We ran rSCAN calculations in GPAW 26.7.0 for 10 films with (100) faces. The table shows the resulting electron affinity and minimum direct gap. We did not relax the structures again here. They had already been relaxed with PBE.

```json
[
  {"crystal": "BaHCl(100)", "crystal structure": "P4/nmm", "film": "4.4 Å", "electron affinity (eV)": 1.532, "minimum direct gap (eV)": 4.438},
  {"crystal": "Ga2O3(100)", "crystal structure": "C2/m", "film": "18.2 Å", "electron affinity (eV)": 4.917, "minimum direct gap (eV)": 2.577},
  {"crystal": "GeO2(100)", "crystal structure": "Pbcn", "film": "8.8 Å", "electron affinity (eV)": 6.767, "minimum direct gap (eV)": 2.206},
  {"crystal": "AlGa2P3(100)", "crystal structure": "Cmc2_1", "film": "11.6 Å", "electron affinity (eV)": 3.883, "minimum direct gap (eV)": 2.059},
  {"crystal": "LiAgF2(100)", "crystal structure": "Pmn2_1", "film": "9.4 Å", "electron affinity (eV)": 4.758, "minimum direct gap (eV)": 2.006},
  {"crystal": "Al2GaAs2P(100)", "crystal structure": "I-4m2", "film": "8.0 Å", "electron affinity (eV)": 4.199, "minimum direct gap (eV)": 1.940},
  {"crystal": "AlGa2As3(100)", "crystal structure": "Imm2", "film": "8.1 Å", "electron affinity (eV)": 4.045, "minimum direct gap (eV)": 1.599},
  {"crystal": "Si4Ge(100)", "crystal structure": "C2/m", "film": "11.3 Å, H-capped", "electron affinity (eV)": 3.630, "minimum direct gap (eV)": 1.410},
  {"crystal": "GaIn2As2P(100)", "crystal structure": "I-4m2", "film": "8.4 Å", "electron affinity (eV)": 4.089, "minimum direct gap (eV)": 1.183},
  {"crystal": "Te5Se(100)", "crystal structure": "P2", "film": "17.4 Å", "electron affinity (eV)": 4.747, "minimum direct gap (eV)": 0.726}
]
```

Sorting by electron affinity does not bring any clear order into the minimum direct gap. Of all entries, GeO2(100) has the largest electron affinity, 6.767 eV. BaHCl(100) has the smallest one, 1.532 eV.